The volume per atom, band gap and formation energy of crystals of three elements

The table below gives the volume per atom, band gap and formation energy of 11 crystals of three elements, calculated with r2SCAN+rVV10 in the unnamed plane-wave code. The mean atomic mass in the table is not a calculated result. It follows directly from the chemical formula.

\begin{tabular}{lrrrrr}
\hline
crystal & structure & volume per atom (Å³) & band gap (eV) & formation energy (eV/atom) & mean atomic mass (u) \\
\hline
Ti3NbMn4 & C2/m & 13.2 & 0.00 & -0.10 & 57.03 \\
LaNiBi & half-Heusler & 24.7 & 0.50 & -0.76 & 135.53 \\
ZrHf3Se12 & Cm & 23.7 & 0.55 & -1.19 & 98.40 \\
NiAsO4 & I4\_1md & 9.2 & 0.00 & -1.25 & 32.94 \\
PtWSe4 & P2/m & 21.8 & 0.00 & -0.25 & 115.80 \\
Al2PN & P3m1 & 14.9 & 0.00 & -0.83 & 24.74 \\
Ti3NbMn4 & Fmmm & 13.2 & 0.00 & -0.10 & 57.03 \\
ZrTi5N6 & C2/m & 9.9 & 0.00 & -2.00 & 34.55 \\
HfSiGe & F222 & 16.6 & 0.00 & -0.48 & 93.07 \\
BaMg2As2 & P-3m1 & 26.7 & 1.41 & -1.15 & 67.16 \\
MnWO4 & P2/c & 11.3 & 1.34 & -2.35 & 50.46 \\
\hline
\end{tabular}

A larger volume per atom usually goes with a higher mean atomic mass in this table. This is a tendency, and it has exceptions. A counterexample is Al2PN, which has a larger volume per atom than MnWO4 (14.9 Å³ against 11.3 Å³) and still a mean atomic mass that is lower (24.74 u against 50.46 u). The 3 crystals that contain titanium have a mean volume per atom of 12.1 Å³. For the others the mean is 18.6 Å³. Of all the crystals listed, BaMg2As2 has the largest volume per atom (26.7 Å³) and NiAsO4 the smallest (9.2 Å³).